The calculations cover 6 crystals that contain sulfur. They were run with LDA in FLEUR MaX-R8.1. The table collects the resulting band gap, effective hole mass and effective electron mass. The atomic positions and cells had already been relaxed with HSE06. The mean atomic mass is not a calculated result. It follows directly from the formula. One known trend applies. Band gaps from LDA are usually smaller than measured ones.

```
crystal,structure,band gap (eV),mean atomic mass (u),hole mass (mₑ),electron mass (mₑ)
ZnS,wurtzite,1.869,48.72,0.412,0.16
MgZnS2,P3m1,2.192,38.45,0.473,0.19
MgPb2S3,P-3m1,0.379,89.15,0.230,0.27
SnS2,Fd-3m,1.084,60.94,0.877,0.42
Sr2MgS3,P-3m1,2.291,49.29,0.484,0.42
Ba2MgS3,P-3m1,1.858,65.86,0.501,0.44
```

The effective electron mass and the effective hole mass tend to go together. A larger effective electron mass mostly comes with a larger effective hole mass. Compare MgPb2S3 with ZnS. The effective electron mass of MgPb2S3 is larger, 0.27 mₑ against 0.16 mₑ. But the effective hole mass of MgPb2S3 is smaller, 0.230 mₑ against 0.412 mₑ. Of all crystals in the table, Ba2MgS3 has the largest effective electron mass, at 0.44 mₑ. The smallest effective electron mass belongs to ZnS, at 0.16 mₑ.